## Sheets that contain sulfur, ionisation energy and minimum direct gap

For 14 sheets that contain sulfur I calculated the ionisation energy and minimum direct gap with rev-vdW-DF2, running the calculations in VASP. The table lists the results. The structures used here had already been relaxed with PBE+D3(BJ).

```
crystal           form  ionisation energy (eV)  minimum direct gap (eV)
SnS2          2 layers                   6.898                    1.673
ZrSnS4    single layer                   6.683                    0.850
Bi2S3     single layer                   6.588                    1.486
ZrS2      single layer                   6.545                    1.651
Hf3TiS8       2 layers                   6.333                    0.534
MoS2      single layer                   6.130                    1.788
GaS           3 layers                   6.015                    1.864
Sb2S3         2 layers                   5.839                    0.568
W2SeS3    single layer                   5.723                    1.817
WMoSe2S2  single layer                   5.675                    1.735
MoSeS         4 layers                   5.527                    1.605
ReSeS         2 layers                   5.429                    1.310
WS2           3 layers                   5.359                    1.851
WTeS          2 layers                   4.858                    1.133
```

- The minimum direct gap is largest for GaS, at 1.864 eV, and smallest for Hf3TiS8, at 0.534 eV.
- The ionisation energy and the minimum direct gap appear unrelated in this set of crystals.
- Although ReSeS (5.429 eV) and WS2 (5.359 eV) are close in ionisation energy, their minimum direct gap differs clearly, with 1.310 eV for ReSeS against 1.851 eV for WS2.